I ran PBE calculations in CP2K for 13 crystals that contain platinum and collected their formation energies in the table below. Unlike the calculated columns, the mean atomic mass needs nothing beyond the formula.

\begin{tabular}{lrr}
\hline
crystal & mean atomic mass (u) & formation energy (eV/atom) \\
\hline
NiPt7Si8 (Pm) & 103.06 & -0.639 \\
PtTe2 (CdI2 type) & 150.09 & -0.430 \\
Pt8SiGe3 (P4/mmm) & 150.55 & -0.414 \\
TaPt2Si (Pmc2\_1) & 149.80 & -0.592 \\
Pt5RuSi5Ge (Pm) & 107.46 & -0.522 \\
NiPtRu3Si5 (P4mm) & 69.74 & -0.412 \\
LaPt2SiGe (P4/nmm) & 125.96 & -1.013 \\
Na2VPtO4 (C2/m) & 44.50 & -1.415 \\
NiPt3S4 (Pmmm) & 96.52 & -0.401 \\
Na2PtO6 (R-3) & 37.45 & -0.591 \\
Al3Ga3Co2Pt2 (Pm) & 79.81 & -0.533 \\
Al5Co2Pt3 (C2/m) & 83.80 & -0.789 \\
CoPt7Si8 (Pm) & 103.07 & -0.647 \\
\hline
\end{tabular}

Knowing the formation energy of a crystal in this set tells me little about its mean atomic mass.